The maximum gap near the Fermi level and distance to the site's neighbours of 8 point defects in crystals that contain lithium were calculated with r2SCAN, using VASP, and are collected in the table.

```
crystal     crystal structure                      defect  max. gap near the Fermi level (eV)  mean distance to neighbours (Å)
Li3Sb                P6_3/mmc                    16.7% Hg                                 0.7                             2.94
Li2Mg2BiAs              P-4m2                      25% Sn                                 0.5                             2.83
LiTaS2               P6_3/mmc  Na-doped, cell of 32 atoms                                 0.9                             2.64
Li2S             antifluorite  Na-doped, cell of 48 atoms                                 3.9                             2.60
LiZnSb           half-Heusler  Si-doped, cell of 24 atoms                                 0.9                             2.56
LiHS                   Pmc2_1  Br-doped, cell of 24 atoms                                 2.6                             2.51
LiTaO3                    R3c  Ca-doped, cell of 40 atoms                                 3.9                             2.39
LiNbO3                    R3c                    12.5% Ru                                 1.8                             2.10
```

Crystals with a larger distance to the site's neighbours mostly have a smaller maximum gap near the Fermi level. Compare Na-doped Li2S with LiNbO3 with 12.5% Ru: the distance to the site's neighbours is 2.60 Å and 2.10 Å respectively, so Na-doped Li2S has the larger distance to the site's neighbours, yet its maximum gap near the Fermi level is larger (3.9 eV against 1.8 eV).